The table lists 9 crystals of space group Cmmm that contain germanium with their density, minimum optical phonon frequency, Young's modulus and bulk modulus. We calculate all values with PET-OMAD-S in UPET 0.3.1.

| crystal | density (g/cm³) | min. optical phonon at Γ (cm⁻¹) | Young's modulus (GPa) | bulk modulus (GPa) |
|---|---|---|---|---|
| Ta4Si3Ge | 11.7 | -93.8 | 169.84 | 180.39 |
| Si2GeSnO8 | 5.6 | 146.7 | 359.09 | 245.46 |
| Ge3SnS4 | 4.8 | -113.3 | 83.10 | 66.22 |
| BaHfInGe2 | 7.9 | 29.7 | 54.98 | 57.28 |
| WMoSi2Ge2 | 9.4 | 166.3 | 354.11 | 194.61 |
| WSiGe | 11.1 | 136.3 | 366.85 | 201.31 |
| W2Si3Ge | 10.5 | 108.9 | 384.13 | 208.38 |
| Si3GeO8 | 4.8 | 185.1 | 452.43 | 268.55 |
| Hf4Si3Ge | 10.3 | 89.0 | 91.98 | 125.32 |

Si3GeO8 has the highest minimum optical phonon frequency in the table, at 185.1 cm⁻¹. Ge3SnS4 has the lowest, at -113.3 cm⁻¹. The table shows a trend. The minimum optical phonon frequency is usually higher in crystals whose bulk modulus is higher. An exception is W2Si3Ge against WMoSi2Ge2. Its bulk modulus is higher (208.38 GPa against 194.61 GPa), yet its minimum optical phonon frequency is lower (108.9 cm⁻¹ against 166.3 cm⁻¹). The mean minimum optical phonon frequency is 137.2 cm⁻¹ for the 3 crystals that contain tungsten and 40.6 cm⁻¹ for all others.

Look for negative values in the phonon frequencies. Each one stands for an imaginary frequency, and any imaginary frequency tells us the structure is unstable in this form.